The 9 zirconium-doped crystals in the table come with their maximum atomic spin moment and distance to the site's neighbours. These are PBEsol results from the unnamed code.

```
crystal	crystal structure	defect	max. spin moment of an atom (μB)	mean distance to neighbours (Å)
V2Mn2O7	C2/m	Zr-doped, cell of 33 atoms	3.61	1.970
TaNb2Co3	P4/mmm	Zr-doped, cell of 24 atoms	1.37	2.701
ScAl2GaN4	Pm	Zr-doped, +3% biaxial strain in the (010) plane, cell of 32 atoms	0.14	2.105
LaAlO3	R-3c	Zr-doped, cell of 40 atoms	0.33	2.606
In4CuAg3Te8	P-4	Zr-doped, cell of 32 atoms	0.43	2.778
TiNbO4	I-4m2	Zr-doped, cell of 30 atoms	0.35	2.083
Li2TaNbO6	R3	Zr-doped, cell of 40 atoms	0.09	2.081
V2O5	Pmmn	Zr-doped, cell of 28 atoms	0.43	2.038
Co	fcc	Zr-doped, cell of 27 atoms	1.68	2.560
```

Zr-doped In4CuAg3Te8 has the largest distance to the site's neighbours here (2.778 Å). Zr-doped V2Mn2O7 has the smallest (1.970 Å). Knowing the maximum atomic spin moment tells little about the distance to the site's neighbours here. Averaged over the 5 crystals that contain oxygen, the distance to the site's neighbours is 2.156 Å. For the rest it is 2.536 Å.